### Crystals that contain lead compared by elastic constant C44, Young's modulus and Debye temperature

For 7 crystals that contain lead, the table gives the elastic constant C44, Young's modulus and Debye temperature that PET-MAD-S 1.6+D3(BJ) calculations in UPET yield. We take the mean atomic mass from the chemical formula. No calculation is needed for it.

| crystal | structure | mean atomic mass (u) | C44 (GPa) | Young's modulus (GPa) | elastic Debye temperature (K) |
|---|---|---|---|---|---|
| Si4GePbN8 | F-43m | 36 | 226.2 | 389.6 | 777.2 |
| Si4PbC5 | I-4m2 | 38 | 163.1 | 335.7 | 735.6 |
| Ba2TiPbO6 | Fm-3m | 63 | 89.7 | 229.9 | 484.6 |
| GePbC2 | P-4m2 | 76 | 108.4 | 209.8 | 425.2 |
| PbTiO3 | P4mm | 61 | 56.5 | 123.0 | 352.3 |
| CaPbF4 | R-3m | 54 | 34.4 | 79.9 | 304.6 |
| MgPb2Br6 | P-31m | 102 | 21.1 | 34.9 | 165.7 |

If we rank the crystals by Young's modulus, we get the same ranking as by Debye temperature, without exception. The Debye temperature ranges from 165.7 K for MgPb2Br6 to 777.2 K for Si4GePbN8.